### Calculated mean nearest-neighbour distance, ionisation energy and band gap for films that contain oxygen

We take 7 films that contain oxygen and compare their mean nearest-neighbour distance, ionisation energy and band gap, calculated with PBE using the unnamed code.

\begin{tabular}{lrrrrr}
\hline
crystal & crystal structure & film & mean nearest-neighbour distance (Å) & ionisation energy (eV) & band gap (eV) \\
\hline
Ta2O5(010) & Pmmn & 19.7 Å & 1.915 & 5.61 & 1.18 \\
Al2O3(10-11) & R-3c & 9.9 Å & 1.807 & 7.09 & 3.64 \\
SnO2(0001) & P3\_121 & 10.6 Å & 1.958 & 7.47 & 1.78 \\
Sr2ZrTiO6(100) & I4/m & 5.7 Å & 2.023 & 5.39 & 3.57 \\
MgZn3Cd2O6(10-10) & P31m & 10.2 Å & 1.986 & 5.77 & 1.12 \\
CO2(101) & P4\_12\_12 & 9.9 Å & 1.308 & 9.41 & 4.70 \\
Sr2NiMoO6(100) & I4/m & 11.1 Å & 2.000 & 4.94 & 0.19 \\
\hline
\end{tabular}

A higher ionisation energy usually comes with a larger band gap here, with some exceptions. Compare MgZn3Cd2O6(10-10) and Sr2ZrTiO6(100). The ionisation energy of MgZn3Cd2O6(10-10) is higher (5.77 eV against 5.39 eV), but its band gap is smaller (1.12 eV against 3.57 eV). CO2(101) has the largest band gap in the table, 4.70 eV, while Sr2NiMoO6(100) has the smallest, 0.19 eV.